Isotopically pure lattice thermal conductivity at 300 K and mean nearest-neighbour distance in a set of crystals of space group P3m1

Below are the isotopically pure lattice thermal conductivity at 300 K and mean nearest-neighbour distance of 16 crystals of space group P3m1. They were calculated with PET-MAD-S 1.6+D3(BJ). The program was UPET 0.3.1. Unlike the other columns, the mean atomic mass does not come from the calculations. It is read off the formula.

| crystal | lattice thermal conductivity at 300 K, single isotopes (W/(m K)) | mean nearest-neighbour distance (Å) | mean atomic mass (u) |
|---|---|---|---|
| AlBP2 | 70.02 | 2.077 | 24.9 |
| Al2BP3 | 42.38 | 2.164 | 26.3 |
| GaAlP2 | 60.26 | 2.354 | 39.7 |
| Al2GaP3 | 54.71 | 2.354 | 36.1 |
| Al2InP3 | 34.94 | 2.383 | 43.6 |
| AlInP2 | 40.02 | 2.404 | 50.9 |
| Ga6As5P | 30.44 | 2.417 | 68.7 |
| MgZnSeS | 14.45 | 2.419 | 50.2 |
| Al6As5P | 61.31 | 2.425 | 47.3 |
| MgCdS2 | 13.65 | 2.464 | 50.2 |
| MgCdSe2 | 8.18 | 2.583 | 73.7 |
| In6As5P | 21.04 | 2.607 | 91.2 |
| MgCdTe2 | 5.10 | 2.790 | 98.0 |
| AsTeI | 4.20 | 2.877 | 109.8 |
| SbTeI | 2.19 | 3.052 | 125.4 |
| BiTeI | 2.26 | 3.116 | 154.5 |

The highest isotopically pure lattice thermal conductivity at 300 K belongs to AlBP2. The lowest isotopically pure lattice thermal conductivity at 300 K belongs to SbTeI. Crystals with a higher mean atomic mass mostly have a lower isotopically pure lattice thermal conductivity at 300 K.

Al6As5P and Al2BP3 form an exception. Al6As5P has the higher mean atomic mass of the two, with 47.3 u against 26.3 u. Its isotopically pure lattice thermal conductivity at 300 K, however, is higher, with 61.31 W/(m K) against 42.38 W/(m K). In the series Al6As5P 61.31 W/(m K), Ga6As5P 30.44 W/(m K), In6As5P 21.04 W/(m K), one element is replaced by the next one down its group. The isotopically pure lattice thermal conductivity at 300 K decreases with each step.